Here you will find 15 films that contain iridium, each with its surface energy and mean nearest-neighbour distance. None of these values are measured. They come from PET-OMat-S calculations run in UPET.

```
crystal          crystal structure    film  surface energy (J/m²)  mean nearest-neighbour distance (Å)
Ir3W(10-11)               P6_3/mmc   9.7 Å                  3.122                                 2.66
IrSn(10-10)              NiAs type   3.5 Å                  1.229                                 2.63
LiGa2Ir(110)               Heusler   6.4 Å                  0.891                                 2.60
Al2RhIr(110)                P4/mmm   4.2 Å                  1.943                                 2.57
GaIr2Pb(11-20)               P-6m2   7.9 Å                  1.044                                 2.55
CrCoIrPb(110)                F-43m   6.7 Å                  0.967                                 2.53
NbIrSi(001)                   Pnma  14.5 Å                  2.635                                 2.50
GaNiIrBi(100)               Pmn2_1   3.9 Å                  0.696                                 2.47
Al4Cu5Ir(010)                 C2/m   8.0 Å                  1.361                                 2.47
Co3Ni2Ir(10-10)              P-3m1   8.8 Å                  2.247                                 2.44
Ni3Ir(11-20)                  R-3m   5.2 Å                  2.432                                 2.40
IrSi(001)                     Pnma   9.5 Å                  1.941                                 2.38
PtIrSi2(010)                Pmc2_1   6.0 Å                  1.634                                 2.33
IrO2(100)                   rutile   9.1 Å                  1.802                                 1.97
IrWO5(010)                    Amm2   9.8 Å                  0.696                                 1.90
```

In this table the mean nearest-neighbour distance and the surface energy show no clear relation. The mean nearest-neighbour distance is almost the same for LiGa2Ir(110) (2.60 Å) and Al2RhIr(110) (2.57 Å), yet the surface energy differs clearly, 0.891 J/m² against 1.943 J/m². Ir3W(10-11) has the largest mean nearest-neighbour distance in the table, at 2.66 Å. The smallest mean nearest-neighbour distance belongs to IrWO5(010), at 1.90 Å.